**Calculated effective hole mass and band gap of single layers**

The table lists effective hole mass and band gap for 10 single layers. All values were obtained from GLLB-SC calculations in GPAW. Before the present calculations, each structure was relaxed with rev-vdW-DF2.

| crystal | hole mass (mₑ) | band gap (eV) |
|---|---|---|
| In2BrCl | 0.585 | 4.050 |
| MoSe2 | 0.623 | 2.078 |
| W2Te3Se | 0.443 | 1.679 |
| Si3H | 0.233 | 1.508 |
| Mo2SeS3 | 0.584 | 2.287 |
| GeSiO3 | 1.899 | 7.177 |
| WS2 | 0.410 | 2.527 |
| Sn2BiSb3Te8 | 0.185 | 1.137 |
| BN | 0.776 | 7.878 |
| FeTe2C2N2 | 1.026 | 1.814 |

The largest band gap in the table belongs to BN (7.878 eV), the smallest to Sn2BiSb3Te8 (1.137 eV). A larger effective hole mass mostly goes with a larger band gap, though not in every case. This does not hold for FeTe2C2N2 and In2BrCl: FeTe2C2N2 has the larger effective hole mass (1.026 mₑ against 0.585 mₑ), but its band gap is smaller (1.814 eV against 4.050 eV).